Below are density, formation energy and volume per atom for 8 crystals of three elements. All numbers come from LDA calculations run in SIESTA.

```json
[
  {"crystal": "ZrSeS2", "structure": "Pm", "density (g/cm³)": 4.6, "formation energy (eV/atom)": -1.358, "volume per atom (Å³)": 21.087},
  {"crystal": "YMn2Al3", "structure": "P6/mmm", "density (g/cm³)": 4.9, "formation energy (eV/atom)": -0.240, "volume per atom (Å³)": 15.957},
  {"crystal": "GaInSe2", "structure": "P6_3mc", "density (g/cm³)": 5.5, "formation energy (eV/atom)": -0.505, "volume per atom (Å³)": 25.659},
  {"crystal": "Zr2TiSe6", "structure": "R-3", "density (g/cm³)": 5.7, "formation energy (eV/atom)": -1.328, "volume per atom (Å³)": 22.600},
  {"crystal": "TiTaSi2", "structure": "Cmmm", "density (g/cm³)": 8.1, "formation energy (eV/atom)": -0.462, "volume per atom (Å³)": 14.599},
  {"crystal": "Ta2Nb3P5", "structure": "R-3m", "density (g/cm³)": 8.5, "formation energy (eV/atom)": -0.653, "volume per atom (Å³)": 15.585},
  {"crystal": "Ta2Nb3C5", "structure": "R-3m", "density (g/cm³)": 10.7, "formation energy (eV/atom)": -0.701, "volume per atom (Å³)": 10.845},
  {"crystal": "TaW7N8", "structure": "Fmm2", "density (g/cm³)": 16.4, "formation energy (eV/atom)": -0.862, "volume per atom (Å³)": 10.005}
]
```

A higher density tends to come with a smaller volume per atom in this set. GaInSe2 and ZrSeS2 go against this: GaInSe2 has the higher density (5.5 g/cm³ against 4.6 g/cm³), yet its volume per atom is larger, 25.659 Å³ against 21.087 Å³.

Heavier atoms on average (86 u against 59 u) make GaInSe2 denser than ZrSeS2, even though each atom in GaInSe2 takes up more room. That follows from density being mean atomic mass divided by volume per atom. Between ZrSeS2 (4.6 g/cm³) and TaW7N8 (16.4 g/cm³) lies the whole spread of density in this table.

Usually LDA underestimates volumes a little, so the densities are a little high.